**Table of maximum atomic spin moment, density of states near the Fermi level and degree of spin polarisation near the Fermi level for crystals that contain oxygen**

Listed here are 18 crystals that contain oxygen with their maximum atomic spin moment, density of states near the Fermi level and degree of spin polarisation near the Fermi level. The values come from calculations with LDA, run in Quantum ESPRESSO 7.5. The column of mean atomic masses is taken from the formulas and not from the calculations.

| crystal | structure | max. spin moment of an atom (μB) | DOS within 0.2 eV of the Fermi level (states/eV per atom) | mean atomic mass (u) | degree of spin polarisation (%) |
|---|---|---|---|---|---|
| Sr2MnMoO6 | P4/mmm | 2.4 | 0.26 | 42.2 | 1.7 |
| Li2CuO2 | Immm | 0.5 | 0.22 | 21.9 | 4.9 |
| BaCaRu2O6 | Imm2 | 0.3 | 0.86 | 47.6 | 9.4 |
| BaFeO3 | cubic perovskite | 2.6 | 0.23 | 48.2 | 24.9 |
| SrFeO3 | cubic perovskite | 2.6 | 0.22 | 38.3 | 31.7 |
| YTiO3 | R3c | 0.5 | 0.46 | 37.0 | 34.5 |
| TiVO3 | R3c | 0.8 | 0.55 | 29.4 | 56.4 |
| Sr2FeCoO6 | Fm-3m | 2.4 | 0.41 | 38.6 | 61.0 |
| FeO | rock salt | 3.4 | 0.74 | 35.9 | 62.0 |
| CoO | rock salt | 2.0 | 1.86 | 37.5 | 66.2 |
| Li2InFeO4 | I-4m2 | 2.4 | 0.55 | 31.1 | 72.0 |
| HfTiNbO6 | P3m1 | 0.3 | 0.48 | 46.1 | 76.5 |
| BaCaVO4 | I4mm | 0.5 | 0.36 | 41.8 | 80.4 |
| TiVO4 | I-4m2 | 0.6 | 0.51 | 27.1 | 82.1 |
| InFeO3 | P6_3/mmc | 2.1 | 0.66 | 43.7 | 84.4 |
| NbVO4 | I-4m2 | 1.3 | 0.62 | 34.6 | 88.8 |
| CuSnO3 | R-3 | 0.6 | 0.53 | 46.1 | 96.6 |
| FeHO2 | Cmcm | 0.9 | 0.66 | 22.2 | 96.8 |

Across these crystals, maximum atomic spin moments and degrees of spin polarisation near the Fermi level vary without evident connection. The 7 crystals that contain iron have a mean maximum atomic spin moment of 2.3 μB. The others average 0.9 μB. Such calculations leave open whether every crystal here can be made. Several are known only on paper.